The table lists 11 crystals that contain scandium with their refractive index, bulk modulus, static permittivity and Young's modulus. All values come from PBE calculations run in VASP 6.6.1.

| crystal | structure | long-wavelength refractive index | bulk modulus (GPa) | static relative permittivity | Young's modulus (GPa) |
|---|---|---|---|---|---|
| Sc2GaN3 | Immm | 3.14 | 195.91 | 111.20 | 291.33 |
| YScIn2N4 | Pmm2 | 3.09 | 164.17 | 66.51 | 227.75 |
| Sc2AlGaN4 | R3m | 3.01 | 208.95 | 51.03 | 317.11 |
| YScAlN3 | P3m1 | 3.06 | 191.21 | 44.98 | 278.09 |
| Sc2TaNbO8 | P2 | 2.29 | 171.81 | 26.66 | 180.88 |
| Sc2ZnO4 | spinel | 2.12 | 147.84 | 17.80 | 190.12 |
| CsScPBr | R3m | 2.48 | 31.23 | 15.07 | 40.70 |
| ScAlAs2 | P3m1 | 3.12 | 58.22 | 13.27 | 41.10 |
| ScInCu2O4 | P2/m | 2.37 | 126.16 | 11.97 | 104.97 |
| ScAl2InN4 | P3m1 | 2.44 | 154.77 | 11.29 | 183.28 |
| ScInSi2O7 | C2 | 1.88 | 153.95 | 10.04 | 172.71 |

In the table, Sc2AlGaN4 has the highest Young's modulus. That value is 317.11 GPa. At the other end sits CsScPBr, with 40.70 GPa. Now compare the Young's modulus with the bulk modulus. Crystals whose Young's modulus is higher mostly have a higher bulk modulus too. This is a tendency, not a strict rule. Sc2ZnO4 and Sc2TaNbO8 break the pattern. The Young's modulus of Sc2ZnO4 is higher: 190.12 GPa against 180.88 GPa. But its bulk modulus is lower: 147.84 GPa against 171.81 GPa.